For 6 crystals of space group P2/m we calculated the maximum atomic spin moment, density of states near the Fermi level and degree of spin polarisation near the Fermi level with optB88-vdW in SIESTA, and the table collects those values. Just so it's clear, the relaxation of the structures was done earlier, with PBE. The mean atomic mass column is just worked out from the formula of each crystal.

| crystal | max. spin moment of an atom (μB) | DOS within 0.2 eV of the Fermi level (states/eV per atom) | degree of spin polarisation (%) | mean atomic mass (u) |
|---|---|---|---|---|
| Fe3Pt | 2.766 | 0.734 | 57 | 90.65 |
| Co3Ni4Ag | 1.697 | 1.331 | 76 | 64.93 |
| Co3Ni4Cu | 1.636 | 1.279 | 74 | 59.39 |
| FeCo3Ni4 | 2.680 | 1.125 | 71 | 58.43 |
| Ni5Pt | 0.697 | 1.681 | 75 | 81.42 |
| Ni3Pt | 0.683 | 1.409 | 56 | 92.79 |

There's a tendency here in the other direction. Where the maximum atomic spin moment is larger, the density of states near the Fermi level is usually lower. If you compare Co3Ni4Ag with Co3Ni4Cu, it goes against the trend. Co3Ni4Ag has the larger maximum atomic spin moment (1.697 μB against 1.636 μB), and still its density of states near the Fermi level (1.331 states/eV per atom) is higher than that of Co3Ni4Cu (1.279 states/eV per atom). For maximum atomic spin moment, the two ends are Fe3Pt at 2.766 μB and Ni3Pt at 0.683 μB.